# Computed change in volume per atom and distance to the site's neighbours for point defects in crystals that contain niobium

The following table gives calculated change in volume per atom and distance to the site's neighbours for 11 point defects in crystals that contain niobium. The calculations used MACE-MPA-0 and were carried out in MACE.

| crystal | crystal structure | defect | change in volume (%) | mean distance to neighbours (Å) |
|---|---|---|---|---|
| Ta3NbN4O4 | Cm | 25% C | 0.86 | 1.9859 |
| Nb4C3N | P-6m2 | 8.33% W | -1.23 | 2.2287 |
| NbWC | P4/nmm | Ta-doped, cell of 24 atoms | -0.13 | 2.2440 |
| Lu2NbVO8 | I-4 | Zr-doped, cell of 24 atoms | -2.16 | 2.2624 |
| TaNbN2 | Pmm2 | 25% C | 1.48 | 2.2395 |
| TiNbSi4 | F222 | 25% Zr | 1.87 | 2.9059 |
| NbAu3Se3S | R3m | Mo-doped, cell of 32 atoms | 0.56 | 2.4193 |
| NbSi2 | I4/mmm | Ge-doped, cell of 27 atoms | 0.76 | 2.7199 |
| TiNbGe4 | F222 | 25% Ta | -0.05 | 2.8111 |
| Nb | bcc | 3.12% V | -0.70 | 2.8312 |
| BaNaHfNbO6 | F-43m | Ta-doped, cell of 40 atoms | -0.21 | 2.0136 |

The change in volume per atom and the distance to the site's neighbours of these crystals do not follow each other in any clear way. The change in volume per atom spans a range from -2.16 % for Zr-doped Lu2NbVO8 up to 1.87 % for TiNbSi4 with 25% Zr.